The mean nearest-neighbour distance and lattice parameter b of 10 crystals of space group Fmm2 were calculated with BEEF-vdW, using VASP, and are collected in the table.

```
crystal       mean nearest-neighbour distance (Å)   b (Å)
Ta3NbSi2                                     2.61  8.7627
TiZnCu2Se2S2                                 2.35  7.8910
AlCu2Sn3                                     2.80  9.4271
ZrTa3Si2                                     2.64  8.9451
TiTa3Si2                                     2.60  8.7515
Pb2SeS3                                      2.49  8.9277
Pb2Se3S                                      2.62  9.1748
ZnCu2PbSe2S2                                 2.42  8.1560
HfTa3Si2                                     2.63  8.9212
ZnCu2SnSe2S2                                 2.40  8.0323
```

The largest lattice parameter b belongs to AlCu2Sn3 (9.4271 Å) and the smallest to TiZnCu2Se2S2 (7.8910 Å). On the whole, the lattice parameter b is larger where the mean nearest-neighbour distance is larger. The tendency does not hold for Ta3NbSi2 and Pb2SeS3. Although Ta3NbSi2 has the larger mean nearest-neighbour distance of the two (2.61 Å, 2.49 Å), its lattice parameter b of 8.7627 Å is smaller than the 8.9277 Å of Pb2SeS3. For the 3 crystals that contain zinc, the mean lattice parameter b is 8.0264 Å. The remaining crystals give 8.9872 Å.